Results for crystals of space group P3m1 that contain nitrogen: basal-plane product of resistivity and mean free path and transverse speed of sound

For each of 10 crystals of space group P3m1 that contain nitrogen, the basal-plane product of resistivity and mean free path and transverse speed of sound were calculated with r2SCAN using the unnamed plane-wave code and are given in the table below.

```
crystal,basal-plane product of resistivity and mean free path (×10⁻¹⁶ Ω m²),transverse speed of sound (km/s)
NbMoCN,20.9,4.878
Zr2MoC2N,14.4,4.729
Zr2HfC2N,13.6,4.618
ZrHf2C2N,13.6,4.235
Hf2TiCN2,9.0,4.066
Hf2VCN2,10.1,3.915
Hf2TaC2N,11.6,3.735
TaWMoN3,7.9,3.679
TaNbN,11.5,3.136
HfWN,13.3,2.964
```

Sorting by basal-plane product of resistivity and mean free path shows a tendency: a larger basal-plane product of resistivity and mean free path is usually paired with a higher transverse speed of sound. The tendency does not hold for HfWN and Hf2TiCN2. Although HfWN has the larger basal-plane product of resistivity and mean free path, 13.3 ×10⁻¹⁶ Ω m² against 9.0 ×10⁻¹⁶ Ω m², its transverse speed of sound of 2.964 km/s is lower than the 4.066 km/s of Hf2TiCN2. The extremes of transverse speed of sound are 4.878 km/s for NbMoCN and 2.964 km/s for HfWN. Mean transverse speed of sound: 4.311 km/s for the 7 crystals that contain carbon, 3.260 km/s for the rest.